The effective electron mass and density below were calculated for 7 crystals of space group Fmmm with PBEsol, using VASP. The mean atomic mass is not a calculated result. It follows from the formula.

```
crystal,electron mass (mₑ),density (g/cm³),mean atomic mass (u)
Ca7MgC16,0.5,2.1,20.7
SnSiO4,0.5,2.5,35.1
Al2Cl3F3,0.4,2.6,27.2
CsK3Pd2Cl8,1.1,2.9,53.3
Cs2Pb2IBr2Cl3,0.2,4.5,107.3
Cs2Pb2I3Br2Cl,0.2,4.8,125.6
Li2CuAuO2,0.4,7.0,51.1
```

The density is highest for Li2CuAuO2, at 7.0 g/cm³, and lowest for Ca7MgC16, at 2.1 g/cm³. By and large, the crystals with the higher mean atomic mass are also those with the higher density. Cs2Pb2IBr2Cl3 and Li2CuAuO2 break the pattern. The mean atomic mass of Cs2Pb2IBr2Cl3 is higher (107.3 u against 51.1 u), but its density is lower (4.5 g/cm³ against 7.0 g/cm³). Although its atoms are heavier, Cs2Pb2IBr2Cl3 is less dense than Li2CuAuO2. They take up more room, 39.2 Å³ per atom compared with 12.1 Å³, and since density is mean atomic mass over volume per atom, this decides it.